# Results for point defects in crystals that contain platinum: maximum shift of a host atom and defect formation energy

We calculated the maximum shift of a host atom and defect formation energy of 14 point defects in crystals that contain platinum with PBEsol, running the unnamed code, and the values are set out in the table below.

| crystal | crystal structure | defect | max. shift of a host atom (Å) | defect formation energy (eV) |
|---|---|---|---|---|
| PtS | P4_2/mmc | Pt vacancy, −0.75% biaxial strain in the (001) plane, cell of 31 atoms | 0.179 | 1.114 |
| CdPtF6 | R-3 | Cd-on-Pt antisite, cell of 32 atoms | 0.217 | 0.690 |
| Ga7Pt3 | Im-3m | Ga vacancy (7-fold site), cell of 39 atoms | 0.282 | 1.324 |
| Sc2MnPt9 | P4/mmm | Pt vacancy (site 4 of 4), cell of 23 atoms | 0.100 | 1.850 |
| CoNiPtSi3 | R3m | Pt-on-Ni antisite, cell of 24 atoms | 0.158 | 0.074 |
| CoCuPt2 | Pmmm | Pt vacancy, cell of 31 atoms | 0.093 | 2.123 |
| PdPt | P4/mmm | O interstitial, cell of 33 atoms | 0.280 | 1.372 |
| NiPd2PtSi4 | Pm | Pd-on-Pt antisite (site 1 of 2), cell of 32 atoms | 0.022 | 0.272 |
| Pt2TeSe3 | – | Te vacancy, sheet, cell of 23 atoms | 0.143 | 1.971 |
| Al5Co4Pt | P4/mmm | Co vacancy (site 2 of 2), cell of 39 atoms | 0.095 | 1.399 |
| PtSbAs | P2_13 | As-on-Pt antisite, cell of 48 atoms | 0.126 | 2.577 |
| ZnAgPt2 | P4/mmm | Zn-on-Pt antisite, cell of 32 atoms | 0.093 | −0.550 |
| Pd2PtIrSi4 | Pm | Ir vacancy, cell of 31 atoms | 0.184 | 2.437 |
| MnPt5P | P4/mmm | N interstitial, cell of 29 atoms | 0.147 | 2.429 |

The highest defect formation energy in the table was that of the As-on-Pt antisite in PtSbAs, 2.577 eV, and the lowest was that of the Zn-on-Pt antisite in ZnAgPt2, −0.550 eV. Across these crystals, the defect formation energy did not follow the maximum shift of a host atom in any recognisable way. The defects were neutral, and their energies referred to atoms exchanged with the pure elements.